# Mean nearest-neighbour distance, minimum direct gap and density of crystals of three elements

All 15 crystals of three elements in the table were run with PBE in CP2K 2026.2, and the columns give mean nearest-neighbour distance, minimum direct gap and density.

| crystal | structure | mean nearest-neighbour distance (Å) | minimum direct gap (eV) | density (g/cm³) |
|---|---|---|---|---|
| YTaO4 | P2_1 | 2.0339 | 3.37 | 7.66 |
| MgSnAs2 | I-42d | 2.6585 | 0.31 | 4.19 |
| SrTiO3 | P4/mbm | 2.1343 | 1.90 | 4.97 |
| NbAg3S4 | P-43m | 2.4336 | 1.96 | 3.95 |
| BaCO3 | R32 | 1.5962 | 4.19 | 3.64 |
| Si3SnO8 | R3m | 1.6409 | 3.07 | 2.30 |
| Cd3Te2Se | P3m1 | 2.7800 | 0.21 | 5.42 |
| Tl6WO6 | R-3 | 2.1523 | 1.74 | 7.89 |
| Ce2ZrO6 | I4/mmm | 2.3019 | 2.01 | 6.73 |
| SiGeO4 | Pmn2_1 | 1.8296 | 2.40 | 5.10 |
| MgGeO3 | R32 | 1.9671 | 2.48 | 4.70 |
| Ca2OsH6 | Fm-3m | 1.9117 | 2.69 | 4.81 |
| Zr3SiO8 | Cmmm | 1.9437 | 2.41 | 5.05 |
| Lu2Sn2O7 | C2/m | 2.0172 | 2.51 | 6.58 |
| CsReO4 | I4_1/amd | 1.9840 | 4.44 | 4.53 |

The largest mean nearest-neighbour distance in the table belongs to Cd3Te2Se at 2.7800 Å, and the smallest to BaCO3 at 1.5962 Å. Mostly, the crystals with a larger minimum direct gap show a smaller mean nearest-neighbour distance. Against the tendency, YTaO4 and SiGeO4 stand the other way round in mean nearest-neighbour distance: YTaO4 has the larger minimum direct gap (3.37 eV vs. 2.40 eV), but a mean nearest-neighbour distance of 2.0339 Å, which is larger than 1.8296 Å.